# Computed ionisation energy, band gap and electron affinity, films that contain bromine

Below are ionisation energy, band gap and electron affinity for 8 films that contain bromine. All values come from PBEsol calculations run in GPAW. All structures were taken from an earlier relaxation with PBE.

| crystal | crystal structure | film | ionisation energy (eV) | band gap (eV) | electron affinity (eV) |
|---|---|---|---|---|---|
| Li2BrCl(110) | P4/mmm | 10.7 Å | 6.75 | 5.38 | 1.38 |
| CsKBr2(11-20) | R-3m | 9.9 Å | 5.48 | 3.79 | 1.69 |
| Li4BrCl3(10-10) | – | 14 Å, Br at the surface | 6.83 | 4.72 | 2.11 |
| Ca2BrF3(111) | – | 13 Å, Br at the surface | 7.53 | 4.16 | 3.37 |
| CuAgBr2(11-20) | P3m1 | 8.3 Å | 5.34 | 1.24 | 4.09 |
| ZnHgBiBr(11-20) | P3m1 | 9.4 Å | 4.67 | 0.49 | 4.18 |
| Cd2AsBr(11-20) | P3m1 | 6.7 Å | 5.30 | 1.10 | 4.21 |
| Rb2SnBr6(111) | Fm-3m | 6.4 Å | 6.35 | 1.67 | 4.68 |

Ca2BrF3(111) and ZnHgBiBr(11-20) mark the two ends of the range in ionisation energy, with 7.53 eV and 4.67 eV. For most crystals, the larger the band gap, the higher the ionisation energy. Compare Li2BrCl(110) and Ca2BrF3(111). With 5.38 eV, the band gap of Li2BrCl(110) is larger than the 4.16 eV of Ca2BrF3(111), yet its ionisation energy, 6.75 eV, is lower than 7.53 eV.